This table gives the electron–phonon coupling constant and lattice parameter a of 10 crystals of space group Amm2 that contain silicon. All values were calculated with PBEsol using the unnamed code.

```
crystal    electron–phonon coupling λ   a (Å)
WMoSi2Ge2                       0.105  4.5953
ZrTiSi4                         0.170  3.6070
La2AlSi                         0.577  4.0820
Ti3Ta3Si4                       0.224  3.4032
W2Si3Ge                         0.111  4.5654
TiTaSi4                         0.522  3.5718
TiNbSi4                         0.447  3.5752
Ti3Nb3Si4                       0.279  3.4085
Ti3W3Si4                        0.691  3.3951
VWSi2Ge2                        0.194  4.5537
```

The lattice parameter a and the electron–phonon coupling constant mostly move in opposite directions in this table: a larger lattice parameter a usually goes with a smaller electron–phonon coupling constant. The tendency does not hold for La2AlSi and Ti3Ta3Si4. The lattice parameter a of La2AlSi is larger (4.0820 Å, against 3.4032 Å for Ti3Ta3Si4). Its electron–phonon coupling constant is larger (0.577, against 0.224). Of the crystals in the table, Ti3W3Si4 has the largest electron–phonon coupling constant (0.691) and WMoSi2Ge2 the smallest (0.105). For Ti3Nb3Si4 and Ti3W3Si4 I obtain nearly equal lattice parameters a (3.4085 Å and 3.3951 Å) but distinctly different electron–phonon coupling constants, namely 0.279 and 0.691.